Density, lattice parameter a and maximum atomic spin moment for a set of crystals of the CsCl type

Below are 6 crystals of the CsCl type. Their density, lattice parameter a and maximum atomic spin moment were calculated using optB88-vdW as implemented in VASP. Note on the columns: the mean atomic mass is taken from the formula, not calculated.

| crystal | density (g/cm³) | mean atomic mass (u) | a (Å) | max. spin moment of an atom (μB) |
|---|---|---|---|---|
| AlFe | 5.830 | 41.41 | 2.87 | 0.7 |
| VFe | 7.529 | 53.39 | 2.87 | 1.0 |
| FeCo | 8.400 | 57.39 | 2.83 | 2.7 |
| CoMo | 9.574 | 77.44 | 2.99 | 1.4 |
| MnRh | 9.477 | 78.92 | 3.02 | 3.4 |
| FeRh | 9.763 | 79.38 | 3.00 | 3.1 |

In most cases a crystal with a higher mean atomic mass also has a larger maximum atomic spin moment. One exception is CoMo, whose mean atomic mass of 77.44 u is higher than the 57.39 u of FeCo, whilst its maximum atomic spin moment, 1.4 μB, is smaller than 2.7 μB. Of these crystals, MnRh has the largest maximum atomic spin moment, at 3.4 μB, whilst AlFe has the smallest maximum atomic spin moment, at 0.7 μB.